**Elastic constant C44, Young's modulus, band gap and Poisson's ratio of crystals of space group P3m1**

For each of 8 crystals of space group P3m1, elastic constant C44, Young's modulus, band gap and Poisson's ratio are given. These were obtained with PBE, run in VASP.

```
crystal   C44 (GPa)  Young's modulus (GPa)  band gap (eV)  Poisson's ratio
ZrWC             69                  217.8           0.00             0.33
Al2InSb3         22                   64.2           0.44             0.26
InCuAgPd         42                   76.7           0.00             0.37
Ga2AsP           37                  110.3           0.70             0.23
In2SbP           19                   56.9           0.00             0.29
AlIn2As3         25                   73.0           0.00             0.27
B2PN            167                  431.6           0.44             0.16
HgSiBiN           6                   40.4           0.00             0.37
```

The 3 crystals that contain phosphorus have a mean Poisson's ratio of 0.23, the others a mean of 0.32. A larger band gap mostly goes with a lower Poisson's ratio here. Against this trend, the Poisson's ratio of Ga2AsP (0.23) is higher than that of B2PN (0.16), even though the band gap of Ga2AsP (0.70 eV) is larger than that of B2PN (0.44 eV).